The table lists the band gap, density and mean nearest-neighbour distance of 14 crystals that contain phosphorus, calculated with LDA in VASP 6.6.1.

| crystal | structure | band gap (eV) | density (g/cm³) | mean nearest-neighbour distance (Å) |
|---|---|---|---|---|
| AlGaP2O8 | C2 | 4.99 | 2.90 | 1.57 |
| Sc3PO7 | R3m | 4.68 | 3.31 | 1.78 |
| NaAg2PS4 | P-42_1m | 1.29 | 3.88 | 2.23 |
| ZnBeGe2As2P2 | C2 | 0.68 | 4.65 | 2.24 |
| ZnSiP2 | I-42d | 1.13 | 3.51 | 2.27 |
| AlGa2InP4 | Pm | 1.16 | 4.00 | 2.36 |
| Ga3SbP2 | P3m1 | 0.00 | 4.89 | 2.38 |
| In7BAs2P6 | Pm | 0.16 | 5.07 | 2.39 |
| Ga5SbAs2P2 | I-4m2 | 0.48 | 5.12 | 2.41 |
| RuPbAsP | P3m1 | 0.00 | 7.60 | 2.41 |
| MoP | NiAs type | 0.00 | 7.52 | 2.43 |
| AlIn3Sb3P | R3m | 0.22 | 5.33 | 2.57 |
| Zr4Sb5P3 | Pm | 0.00 | 7.11 | 2.77 |
| In2SbP | R-3m | 0.00 | 6.82 | 2.79 |

Of all entries, In2SbP has the largest mean nearest-neighbour distance, at 2.79 Å, and AlGaP2O8 the smallest, at 1.57 Å. Broadly, a larger mean nearest-neighbour distance goes with a higher density in this set. In2SbP runs against this trend: its mean nearest-neighbour distance is larger than that of RuPbAsP (2.79 Å against 2.41 Å), yet its density, at 6.82 g/cm³, is lower than the 7.60 g/cm³ of RuPbAsP. For In7BAs2P6 and RuPbAsP, the mean nearest-neighbour distance barely differs (2.39 Å, 2.41 Å), while the density does (5.07 g/cm³, 7.60 g/cm³).